Mean nearest-neighbour distance and surface energy across films that contain tungsten

GPAW 26.7.0 calculations with PBE give the mean nearest-neighbour distance and surface energy of the 18 films that contain tungsten listed here.

| crystal | crystal structure | film | mean nearest-neighbour distance (Å) | surface energy (J/m²) |
|---|---|---|---|---|
| NbW(010) | Cmme | 6.9 Å | 2.7521 | 2.8 |
| TaW(100) | Cmmm | 9.7 Å | 2.7197 | 3.5 |
| W3Mo2(100) | C2/m | 19.5 Å | 2.6743 | 3.4 |
| TiW4(100) | C2/m | 12.9 Å | 2.6397 | 3.4 |
| WMo(001) | P2_1/m | 10.4 Å | 2.6213 | 3.0 |
| TiW(100) | P2_1/m | 5.5 Å | 2.6201 | 2.5 |
| TaWMo2(110) | Heusler | 4.5 Å | 2.6029 | 2.8 |
| WSiGe(100) | Cmmm | 9.3 Å | 2.5629 | 1.9 |
| WSi2(110) | I4/mmm | 6.9 Å | 2.5418 | 2.2 |
| W2MoSi4Ge2(001) | C2 | 20.1 Å | 2.5412 | 1.4 |
| WAs(10-10) | wurtzite | 10.5 Å | 2.5356 | -0.4 |
| NbWSi4(100) | C2/m | 4.0 Å | 2.5341 | 2.1 |
| W3Mo(0001) | R-3m | 4.6 Å | 2.4942 | 3.4 |
| TiWN2(10-10) | P-3m1 | 4.9 Å | 2.0510 | 1.9 |
| WMoN2(110) | I4mm | 8.0 Å | 2.0184 | 1.8 |
| TaWO4(010) | Cmmm | 3.6 Å | 1.9787 | 1.3 |
| AlWN2(11-20) | P3m1 | 7.5 Å | 1.8928 | 1.2 |
| TiWO4(100) | I-4m2 | 5.9 Å | 1.8653 | 1.2 |

Surface energy and mean nearest-neighbour distance tend to increase together across the table. One departure: W3Mo(0001) exceeds TiW(100) in surface energy (3.4 J/m² against 2.5 J/m²), while its mean nearest-neighbour distance of 2.4942 Å is smaller than the 2.6201 Å of TiW(100). TaW(100) has the highest surface energy (3.5 J/m²), WAs(10-10) the lowest (-0.4 J/m²).